Using the unnamed code at the PBE level, the density of states near the Fermi level and change in volume per atom were obtained for 13 point defects in crystals that contain arsenic. They are listed below.

| crystal | crystal structure | defect | DOS within 0.4 eV of the Fermi level (states/eV per atom) | change in volume (%) |
|---|---|---|---|---|
| Fe4AsP | P4mm | 12.5% Zn | 0.979 | -1.43 |
| BaPd2As2 | I4/mmm | K-doped, cell of 25 atoms | 0.533 | -0.17 |
| GaCoCuAs | Pmn2_1 | Si-doped, cell of 32 atoms | 0.451 | -0.71 |
| BaZnCuAs2 | I-4m2 | Cs-doped, cell of 25 atoms | 0.450 | 2.09 |
| SrCu4As2 | R-3m | 25% S | 0.237 | 1.42 |
| Ta2AsP | Imm2 | 5.56% Hf | 0.225 | 0.67 |
| Cu2As2O7 | C2 | 25% Ag | 0.186 | 2.20 |
| Ga4Bi3As | Amm2 | S-doped, cell of 32 atoms | 0.184 | 0.55 |
| Ga7Sb6As | R3m | 16.7% Se | 0.158 | -0.64 |
| Ga2In2Sb3As | R3m | Zn-doped, cell of 32 atoms | 0.139 | -2.02 |
| Ga2SbAs | R3m | Cd-doped, cell of 28 atoms | 0.139 | 1.05 |
| CuAsS | Pnma | Te-doped, cell of 24 atoms | 0.127 | 3.24 |
| GaInSbAs | R3m | S-doped, cell of 28 atoms | 0.123 | -1.68 |

No consistent trend connects the density of states near the Fermi level with the change in volume per atom in the table. With almost equal densities of states near the Fermi level, 0.451 states/eV per atom for Si-doped GaCoCuAs and 0.450 states/eV per atom for Cs-doped BaZnCuAs2, the two still differ clearly in change in volume per atom (-0.71 %, 2.09 %).